For 9 crystals that contain zinc, the elastic constant C33, elastic constant C11 and minimum optical phonon frequency were calculated with SevenNet-l3i5, using SevenNet. The results are given in the table below.

```
crystal,C33 (GPa),C11 (GPa),min. optical phonon at Γ (cm⁻¹)
MgZn4Se5 (R3m),94.7,83.37,29.95
ZnGa2Ir2 (I4/mmm),317.9,94.04,66.42
Mg2ZnCdO4 (P4/mmm),241.5,234.13,99.00
Zn4Te3Se (P3m1),88.2,72.57,33.04
Y6ZnAg (P-6m2),61.8,49.44,-79.59
ZnPbSb4O12 (P-31m),109.7,218.61,58.20
Hf3Zn2Au (P-3m1),190.7,180.42,-25.29
Zn5CoO6 (P3m1),190.8,179.25,46.74
MgZn4S5 (R3m),119.0,109.36,43.64
```

Of the crystals in the table, Mg2ZnCdO4 has the highest minimum optical phonon frequency, at 99.00 cm⁻¹, and Y6ZnAg has the lowest, at -79.59 cm⁻¹. The minimum optical phonon frequency and the elastic constant C33 mostly move in the same direction. A crystal with a higher minimum optical phonon frequency usually also has a higher elastic constant C33.

One exception: Zn4Te3Se has a higher minimum optical phonon frequency than Hf3Zn2Au (33.04 cm⁻¹ against -25.29 cm⁻¹), while the elastic constant C33 of Zn4Te3Se is lower (88.2 GPa against 190.7 GPa). The mean minimum optical phonon frequency is 67.98 cm⁻¹ for the 3 crystals that contain oxygen, and 11.36 cm⁻¹ for all the others. Negative values in the phonon frequency table are the usual way of listing imaginary frequencies. Any such entry means the structure, as given, is not stable.